The density of states near the Fermi level, distance to the site's neighbours and change in volume per atom shown here for 10 point defects in crystals that contain sulfur were obtained by calculation, with r2SCAN as the method and VASP as the program.

| crystal | crystal structure | defect | DOS within 0.4 eV of the Fermi level (states/eV per atom) | mean distance to neighbours (Å) | change in volume (%) |
|---|---|---|---|---|---|
| NbS | WC type | 25% Ta | 0.57 | 2.517 | -0.34 |
| Co2NiS4 | spinel | 12.5% P | 0.56 | 2.234 | -0.20 |
| ScS | rock salt | N-doped, cell of 32 atoms | 0.51 | 2.311 | -1.88 |
| ZnCuTeS | R3m | 25% Sb | 0.41 | 2.645 | 5.79 |
| CuS | P6_3/mmc | 5.56% As | 0.31 | 2.338 | 0.64 |
| Ti2SeS | Imm2 | 12.5% Te | 0.31 | 2.645 | 1.74 |
| Cd3SeS2 | I4/mmm | 25% As | 0.29 | 2.790 | 1.56 |
| Zr2CS | P6_3/mmc | 6.25% Hf | 0.23 | 2.288 | -0.26 |
| CrS2 | Pa-3 | 6.25% Cl | 0.18 | 2.561 | 1.42 |
| Ge3C2S2 | P3 | As-doped, cell of 28 atoms | 0.09 | 2.377 | -0.06 |

If we compare the change in volume per atom with the distance to the site's neighbours, we find that the two rise together for the most part. Co2NiS4 with 12.5% P does not fit this tendency: its change in volume per atom is larger than that of NbS with 25% Ta (-0.20 % against -0.34 %), yet its distance to the site's neighbours is smaller (2.234 Å against 2.517 Å). No crystal in the table exceeds ZnCuTeS with 25% Sb in change in volume per atom, which reaches 5.79 % there, and none falls below N-doped ScS, at -1.88 %.